# Computed band gap, electron affinity and ionisation energy of films that contain oxygen

The table contains 10 films that contain oxygen together with their band gap, electron affinity and ionisation energy, which were calculated with vdW-DF-cx in VASP 6.6.1. Before these calculations, all structures had been relaxed with PBE.

| crystal | crystal structure | film | band gap (eV) | electron affinity (eV) | ionisation energy (eV) |
|---|---|---|---|---|---|
| MgTiO3(0001) | R-3 | 18.7 Å | 2.052 | 2.38 | 4.43 |
| Cu2O(111) | Pn-3m | 12.5 Å | 0.446 | 4.50 | 4.94 |
| ZrO2(100) | P4_2/nmc | 5.4 Å | 2.626 | 2.43 | 5.06 |
| MgPbO2(100) | P4/nmm | 9.6 Å | 1.417 | 3.65 | 5.06 |
| ZnO(10-10) | wurtzite | 5.7 Å | 1.298 | 4.69 | 5.98 |
| HfSnO4(101) | I4_1/amd | 9.7 Å | 1.901 | 4.58 | 6.48 |
| YNbO4(001) | P2/c | 10.6 Å | 3.427 | 3.87 | 7.29 |
| HfTiO4(010) | Pc | 15.0 Å | 2.834 | 4.53 | 7.36 |
| SiO2(001) | P4_12_12 | 5.3 Å | 3.280 | 4.82 | 8.10 |
| SiGeO4(110) | C222_1 | 15.2 Å | 3.939 | 4.41 | 8.35 |

SiGeO4(110) had the largest band gap of all the crystals, 3.939 eV, whereas the band gap of Cu2O(111) was the smallest, 0.446 eV. I found that a higher ionisation energy usually went together with a larger band gap. ZnO(10-10) and MgTiO3(0001) went against this. With 5.98 eV, ZnO(10-10) had a higher ionisation energy than MgTiO3(0001), which had 4.43 eV. Even so, the band gap of ZnO(10-10), 1.298 eV, was smaller than that of MgTiO3(0001), 2.052 eV. Another exception was HfSnO4(101) compared with ZrO2(100). With 6.48 eV, HfSnO4(101) had the higher ionisation energy (against 5.06 eV for ZrO2(100)), yet we obtained a smaller band gap for HfSnO4(101), 1.901 eV against 2.626 eV.